# Computed density, net spin moment per atom, formation energy and mean nearest-neighbour distance of selected crystals of space group I4mm

Calculated values of density, net spin moment per atom, formation energy and mean nearest-neighbour distance for 8 crystals of space group I4mm follow. Method: PBEsol. Program: VASP 6.6.1.

```
crystal     density (g/cm³)  net moment per atom (μB)  formation energy (eV/atom)  mean nearest-neighbour distance (Å)
Ba3VRhO7               6.73                     0.021                       -2.36                               2.1308
LiTlNiF4               5.41                     0.286                       -1.92                               2.0506
TlNiAgF4               7.35                     0.286                       -1.40                               2.1247
Ca3MnReSe7             5.29                     0.345                       -0.82                               2.5880
CsKMnF4                3.99                     0.714                       -2.58                               2.2985
ScMn2AlAs              5.59                     0.796                       -0.39                               2.4923
NdBC                   6.00                     0.961                        0.21                               1.7612
Fe2CoPd2              10.12                     1.626                        0.01                               2.4766
```

No trend links the density to the mean nearest-neighbour distance among the listed crystals. Range of the mean nearest-neighbour distance: from 1.7612 Å for NdBC to 2.5880 Å for Ca3MnReSe7.